For 11 point defects in crystals that contain oxygen, I ran PBEsol calculations in Quantum ESPRESSO and collected the maximum shift of a host atom, outward shift of the neighbours, gap between filled and empty levels and defect formation energy in the table below.

```
crystal     crystal structure                                                                defect  max. shift of a host atom (Å)  mean outward shift of neighbours (Å)  gap between filled and empty levels (eV)  defect formation energy (eV)
AlGaIn2O6                  R3                   O vacancy (next to 1 Al and 1 Ga), cell of 39 atoms                          0.241                                  0.12                                      1.38                         4.982
GaCuO2               P6_3/mmc                                   Ga-on-Cu antisite, cell of 32 atoms                          0.096                                  0.09                                      0.64                         0.157
Sr2PbO4                  Pbam                                   Pb-on-Sr antisite, cell of 28 atoms                          0.095                                  0.03                                      1.10                         3.899
K2TaNbO6                Fm-3m                                           K vacancy, cell of 39 atoms                          0.112                                  0.02                                      0.00                         4.428
WO3                 ReO3 type                                           W vacancy, cell of 31 atoms                          0.024                                  0.02                                      0.00                        18.540
Ba3HfTi2O9               Cmm2                            O vacancy (next to 2 Hf), cell of 29 atoms                          0.056                                  0.01                                      0.00                         6.694
YAlO3                    Imma                             O vacancy (5-fold site), cell of 39 atoms                          0.043                                 −0.01                                      1.73                         6.588
NaVO2                    R-3m  O vacancy, +1.5% biaxial strain in the (001) plane, cell of 35 atoms                          0.067                                 −0.06                                      0.00                         5.365
ScGa2InO6                  R3                                   Ga-on-In antisite, cell of 40 atoms                          0.153                                 −0.11                                      2.81                        −0.482
ScAlBi2O6                  R3                     Al-on-Bi antisite (site 2 of 2), cell of 30 atoms                          0.481                                 −0.29                                      2.68                        −2.462
Si2CO6                     C2                             O vacancy (site 3 of 3), cell of 35 atoms                          0.607                                 −0.31                                      5.43                         4.606
```

The W vacancy in WO3 sits at the low end with a maximum shift of a host atom of 0.024 Å, and the O vacancy in Si2CO6 at the high end with 0.607 Å. The maximum shift of a host atom and the defect formation energy tend to move in opposite directions in this table. The trend breaks for the O vacancy in AlGaIn2O6 and the Ga-on-Cu antisite in GaCuO2. Although the O vacancy in AlGaIn2O6 has the larger maximum shift of a host atom of the two (0.241 Å and 0.096 Å), its defect formation energy is higher, at 4.982 eV against 0.157 eV. The comparison of the O vacancy in Si2CO6 with the Ga-on-In antisite in ScGa2InO6 likewise goes against the trend. The maximum shift of a host atom of the O vacancy in Si2CO6 is larger (0.607 Å vs. 0.153 Å), yet the defect formation energy of the O vacancy in Si2CO6 is higher (4.606 eV vs. −0.482 eV). The defect energies are for neutral defects, with atoms exchanged against the pure elements.